Table of calculated band gaps for crystals of four elements

For 14 crystals of four elements, the band gaps were calculated with PBE+D3(BJ) using CP2K 2026.2. The results are collected in the following table. Prior to these calculations, all structures were relaxed with PBEsol. Mean atomic masses are included for reference. They follow from the formula and are not outputs of the calculations.

| crystal | band gap (eV) | mean atomic mass (u) |
|---|---|---|
| K3NaS2O8 (P-3m1) | 5.59 | 23.7 |
| Si6GeSnO16 (C2) | 4.01 | 25.7 |
| Mg3SiGe2N6 (P31c) | 0.51 | 27.5 |
| Cu4SiSnO8 (I-4) | 0.00 | 37.8 |
| Al5InAs3P3 (P1) | 1.50 | 47.3 |
| LaAl2BiO6 (I-42m) | 2.42 | 49.8 |
| K6CuAuO2 (P-6m2) | 0.85 | 52.7 |
| AlGa4SbP4 (Cm) | 0.74 | 55.2 |
| BaZnSO (Cmcm) | 2.25 | 62.7 |
| GaAgSeS (I2_12_12_1) | 0.63 | 72.2 |
| GaInSbP (R3m) | 0.00 | 84.3 |
| CuBiTeO (P4/nmm) | 0.00 | 104.0 |
| InAgAuSn (P2/m) | 0.00 | 134.6 |
| Cs2AuSbI6 (P4/mmm) | 0.00 | 134.6 |

There is a general tendency for the mean atomic mass to be lower in crystals with a larger band gap. One departure from the trend concerns BaZnSO and Mg3SiGe2N6. With a band gap of 2.25 eV, BaZnSO lies above Mg3SiGe2N6 at 0.51 eV, but its mean atomic mass, 62.7 u, is higher than that of Mg3SiGe2N6, 27.5 u.

The tendency likewise fails for AlGa4SbP4 relative to Cu4SiSnO8. With values of 0.74 eV and 0.00 eV, the band gap of AlGa4SbP4 is larger, whereas its mean atomic mass (55.2 u) is higher than that of Cu4SiSnO8 (37.8 u). The 3 crystals that contain sulfur have a mean band gap of 2.82 eV, compared with 0.91 eV for the remaining ones.